Table of mean nearest-neighbour distance, density, elastic constant C13 and elastic constant C11 for crystals that contain germanium

The table lists the mean nearest-neighbour distance, density, elastic constant C13 and elastic constant C11 of 14 crystals that contain germanium, as calculated with MACE-MPA-0 in MACE.

| crystal | structure | mean nearest-neighbour distance (Å) | density (g/cm³) | C13 (GPa) | C11 (GPa) |
|---|---|---|---|---|---|
| GeO2 | I-42d | 1.7671 | 3.39 | 20.55 | 63.00 |
| LaTaGe2O8 | I-4m2 | 1.8585 | 6.32 | 127.15 | 280.29 |
| Si5GeSnC5 | P3m1 | 1.9580 | 4.26 | 103.62 | 237.54 |
| Si6GeSn2C7 | P3m1 | 1.9795 | 4.45 | 91.70 | 262.71 |
| Ge3Sn3P2N6 | P-6 | 1.9821 | 4.80 | 42.86 | 54.79 |
| ZnIn2GeO6 | P-6m2 | 1.9849 | 6.16 | 91.96 | 213.42 |
| Si5Ge2C3 | R3m | 1.9955 | 3.61 | 85.25 | 139.60 |
| Si5Ge4C | R3m | 2.2641 | 3.76 | 45.16 | 133.69 |
| ZnGeP2 | P-4m2 | 2.3732 | 4.03 | 56.65 | 111.85 |
| Ni4Pt3SiGe3 | P3m1 | 2.4420 | 11.09 | 120.08 | 196.92 |
| Ge7Pb | I-42m | 2.5120 | 5.88 | 45.32 | 82.59 |
| TaPtGe | P4/nmm | 2.5815 | 14.48 | 121.19 | 97.01 |
| VPd4Ge | P-6m2 | 2.5843 | 10.03 | 96.29 | 206.87 |
| WSiGe | P3_212 | 2.6041 | 11.10 | 180.33 | 457.46 |

Where the elastic constant C13 is higher, the density is usually higher too. One exception is given by Si5Ge2C3 and Ge3Sn3P2N6, with values of elastic constant C13 of 85.25 GPa and 42.86 GPa and values of density of 3.61 g/cm³ and 4.80 g/cm³. Here the crystal with the higher elastic constant C13, Si5Ge2C3, has the lower density. The elastic constant C13 is highest for WSiGe and lowest for GeO2, with values of 180.33 GPa and 20.55 GPa respectively.